We calculate the densities of states near the Fermi level of 9 crystals that contain gold with TPSS, running VASP 6.6.1, and collect the results in this table. The calculations start from structures already relaxed with PBEsol. The calculations do not produce the mean atomic mass. We compute it from the formula.

```
crystal     structure  mean atomic mass (u)  DOS within 0.2 eV of the Fermi level (states/eV per atom)
Zn4CoCu2Au       Pmmm                    81                                                      0.431
Zn4Cu2AuPt       Pmmm                    98                                                      0.264
Au8S             Immm                   179                                                      0.318
Ag2AuSn          Ama2                   133                                                      0.267
YbInAu2       Heusler                   170                                                      0.369
NiCuAuSn        F-43m                   109                                                      0.451
AuSiB        P6_3/mmc                    79                                                      0.158
Ag4AuPdSn2         Pm                   122                                                      0.308
V3Au            Pm-3n                    87                                                      1.732
```

At 1.732 states/eV per atom, the density of states near the Fermi level of V3Au is the highest in the table. AuSiB sits at the other end with 0.158 states/eV per atom. The density of states near the Fermi level varies without any clear dependence on the mean atomic mass.